### Calculated density and volume per atom for crystals that contain rhenium

For 12 crystals that contain rhenium, density and volume per atom were calculated with PBE in the unnamed plane-wave code and are given in the table. The mean atomic mass came from the formula, not from the calculations.

| crystal | mean atomic mass (u) | density (g/cm³) | volume per atom (Å³) |
|---|---|---|---|
| ReSb3 (Cu3Au type) | 138 | 10.2 | 22.5 |
| Na2ReP2 (I4/mmm) | 59 | 6.3 | 15.6 |
| ReP2 (P4/mmm) | 83 | 8.6 | 16.0 |
| CrRe (Fd-3m) | 119 | 14.7 | 13.5 |
| PtReB (P4/mmm) | 131 | 16.6 | 13.1 |
| RbRe (CsCl type) | 136 | 8.6 | 26.1 |
| ReBi2 (Pnnm) | 201 | 13.1 | 25.6 |
| RePb3 (Cu3Au type) | 202 | 13.3 | 25.2 |
| CsRe (P4/nmm) | 160 | 7.3 | 36.1 |
| Re2Br (antifluorite) | 151 | 14.7 | 17.0 |
| Y2TlRe (R-3m) | 142 | 9.4 | 25.1 |
| SrRe2 (cubic Laves) | 153 | 12.7 | 20.0 |

On the whole, a larger volume per atom went with a higher mean atomic mass in this table. Against this tendency, RbRe had a larger volume per atom than SrRe2 (26.1 Å³ and 20.0 Å³) but a lower mean atomic mass (136 u and 153 u). The tendency also failed for ReSb3 compared with Re2Br: the volume per atom was 22.5 Å³ for ReSb3 and 17.0 Å³ for Re2Br, so ReSb3 had the larger volume per atom, but the mean atomic mass of ReSb3 (138 u) was lower than that of Re2Br (151 u). Of the crystals listed, CsRe had the largest volume per atom, 36.1 Å³, and PtReB the smallest volume per atom, 13.1 Å³.

The densities here are probably slightly too low, since PBE usually gives volumes slightly larger than measured.